**Calculated minimum direct gap, refractive index and birefringence for crystals that contain oxygen**

The values in this table are minimum direct gap, refractive index and birefringence for 8 crystals that contain oxygen, calculated in Quantum ESPRESSO at the PBE level. The atomic positions and cell shapes were taken from a prior PBEsol relaxation. The average atomic mass is just a consequence of the composition, so it is not an output of the calculations.

\begin{tabular}{lrrrrr}
\hline
crystal & structure & mean atomic mass (u) & minimum direct gap (eV) & long-wavelength refractive index & birefringence, extraordinary less ordinary index \\
\hline
CdAs2O6 & P-31m & 39.8 & 2.55 & 2.0 & -0.162 \\
Mg2ZnO3 & P-3m1 & 27.0 & 3.26 & 1.9 & -0.018 \\
Mg4SiGeO8 & F-43m & 23.3 & 4.03 & 1.8 & 0.000 \\
Ba2ZrHfO6 & Fm-3m & 64.0 & 3.46 & 2.2 & 0.000 \\
KTaO3 & cubic perovskite & 53.6 & 2.85 & 2.3 & 0.000 \\
BaTiO3 & cubic perovskite & 46.6 & 1.98 & 2.6 & 0.000 \\
LiTaO3 & R3c & 47.2 & 3.85 & 2.2 & 0.030 \\
CO2 & P3\_121 & 14.7 & 6.44 & 1.9 & 0.046 \\
\hline
\end{tabular}

If you compare minimum direct gaps and birefringences, the crystals with the larger minimum direct gaps mostly also have the higher birefringences. An example that does not fit is Mg2ZnO3 against BaTiO3: 3.26 eV against 1.98 eV in minimum direct gap, but -0.018 against 0.000 in birefringence, so the birefringence of Mg2ZnO3 is lower. Of all the entries, CO2 comes out with the highest birefringence (0.046) and CdAs2O6 with the lowest (-0.162).